Crystals of the NiAs type: maximum instantaneous d-shell moment and maximum lasting d-shell moment

For 10 crystals of the NiAs type, the maximum instantaneous d-shell moment and maximum lasting d-shell moment were calculated with PBEsol+DMFT in w2dynamics, and the results are collected below. The geometries were taken from an earlier relaxation with r2SCAN, a method different from the one used here. DMFT describes the paramagnet at 600 K.

```
crystal  max. instantaneous moment of a d shell (μB)  max. lasting moment of a d shell (μB)
PdSn                                             0.7                                  0.021
NiSn                                             1.0                                  0.043
RhPb                                             1.1                                  0.044
CoSi                                             1.3                                  0.086
TiN                                              1.4                                  0.093
CoS                                              1.4                                  0.275
TiGe                                             1.6                                  0.080
TiSn                                             1.6                                  0.128
TiSi                                             1.6                                  0.125
CrP                                              1.9                                  0.260
```

At 0.275 μB, the maximum lasting d-shell moment of CoS is the largest in the table. At the other end stands PdSn, whose maximum lasting d-shell moment of 0.021 μB is the smallest. On the whole, the maximum lasting d-shell moment is larger where the maximum instantaneous d-shell moment is larger, although the rule is not strict. Not every pair fits, however. Compared with CoS, TiGe has the larger maximum instantaneous d-shell moment, 1.6 μB against 1.4 μB, and still its maximum lasting d-shell moment of 0.080 μB is smaller than the 0.275 μB of CoS. Going down the group in the series TiSi 0.125 μB, TiGe 0.080 μB, TiSn 0.128 μB, the maximum lasting d-shell moment does not change in one direction.